### Results for crystals that contain hafnium: effective electron mass and formation energy

Listed are 10 crystals that contain hafnium with their effective electron mass and formation energy, as calculated in VASP 6.6.1 with r2SCAN. The mean atomic mass needed no calculation beyond the formula.

| crystal | structure | electron mass (mₑ) | mean atomic mass (u) | formation energy (eV/atom) |
|---|---|---|---|---|
| HfZn2SiO6 | P2_1/c | 0.361 | 43 | −2.607 |
| HfGeO4 | P-4m2 | 0.288 | 53 | −2.607 |
| HfWO5 | I4mm | 0.483 | 63 | −2.791 |
| Hf2SiSnO8 | Cmm2 | 0.644 | 53 | −3.043 |
| Sr2HfSnO6 | P4/mcc | 0.453 | 57 | −3.136 |
| SrHfAl2O6 | P4/mmm | 0.594 | 42 | −3.263 |
| HfSiO4 | F-43m | 0.644 | 45 | −3.309 |
| Ca2ZrHfO6 | Fm-3m | 0.525 | 45 | −3.521 |
| Y2HfSiO7 | Cm | 0.492 | 45 | −3.674 |
| ZrHfO4 | C2/m | 2.728 | 56 | −3.781 |

On the whole, a higher formation energy went with a smaller effective electron mass in this table. Against this tendency, Hf2SiSnO8 had a higher formation energy than Y2HfSiO7 (−3.043 eV/atom and −3.674 eV/atom) but a larger effective electron mass (0.644 mₑ and 0.492 mₑ). Whether every crystal listed here can actually be made was not established by these calculations. Some are known only as calculated structures.